This section reports minimum direct gaps of 6 crystals of space group I422, computed with HSE06@PBE in GPAW. Structures were taken from a prior relaxation with PBEsol. The column of mean atomic mass is included for reference and is determined by composition alone.

```
crystal    minimum direct gap (eV)  mean atomic mass (u)
CsKH2F4                       8.62                 31.25
SrCaO4                        5.20                 31.95
NaAgB2S4                      2.97                 35.09
NaAgB2Se4                     2.00                 58.55
SrAl2Te4                      2.23                 93.14
Al2PbTe4                      1.53                110.22
```

CsKH2F4 has the largest minimum direct gap in this set (8.62 eV). The smallest value is that of Al2PbTe4 (1.53 eV). In general, the mean atomic mass is lower where the minimum direct gap is larger. The relation is a tendency, not a rule. The tendency does not hold for SrAl2Te4 compared with NaAgB2Se4. With a larger minimum direct gap (2.23 eV, against 2.00 eV for NaAgB2Se4), SrAl2Te4 has a higher mean atomic mass, 93.14 u against 58.55 u.